**Distance to the site's neighbours and change in volume per atom across point defects in crystals that contain germanium**

The numbers below are calculated, not measured: distance to the site's neighbours and change in volume per atom for 11 point defects in crystals that contain germanium, obtained with r2SCAN in the unnamed plane-wave code.

| crystal | crystal structure | defect | mean distance to neighbours (Å) | change in volume (%) |
|---|---|---|---|---|
| GeTe | R3m | Nb-doped, cell of 54 atoms | 2.95 | −0.593 |
| GeSn | Imm2 | 20% In | 2.75 | −0.507 |
| MoSiGe | Pmn2_1 | 12.5% Al | 2.73 | −0.070 |
| Ge3Sn | P3m1 | 11.1% Sb | 2.65 | 0.367 |
| Si15Ge | Cm | In-doped, cell of 48 atoms | 2.57 | 1.247 |
| Si5Ge3C2 | Cm | Sn-doped, cell of 30 atoms | 2.46 | 1.937 |
| Ge | P6_3/mmc | 1.39% Li | 2.44 | 0.084 |
| SiGe7 | P3m1 | P-doped, cell of 72 atoms | 2.40 | 0.020 |
| Si4GeC5 | R3m | Bi-doped, cell of 40 atoms | 2.16 | 3.368 |
| MgGeN2 | Pna2_1 | Sn-doped, cell of 32 atoms | 2.04 | 2.235 |
| Si2GeN4 | Imma | C-doped, cell of 28 atoms | 1.94 | 1.209 |

- Looking down the columns, crystals with a larger distance to the site's neighbours usually show a smaller change in volume per atom.
- For In-doped Si15Ge and P-doped SiGe7, the distance to the site's neighbours is 2.57 Å and 2.40 Å, and the change in volume per atom is 1.247 % and 0.020 %. Here the crystal with the larger distance to the site's neighbours has the larger change in volume per atom, against the tendency.
- Likewise, Sn-doped Si5Ge3C2 does not follow the pattern when compared with C-doped Si2GeN4. Its distance to the site's neighbours is larger, at 2.46 Å against 1.94 Å, while its change in volume per atom, at 1.937 %, is larger than that of C-doped Si2GeN4, which is 1.209 %.
- Sn-doped Si5Ge3C2 and Ge with 1.39% Li have nearly the same distance to the site's neighbours (2.46 Å and 2.44 Å), but their change in volume per atom differs clearly: 1.937 % against 0.084 %.
- The largest change in volume per atom in the table belongs to Bi-doped Si4GeC5 (3.368 %). The smallest belongs to Nb-doped GeTe (−0.593 %).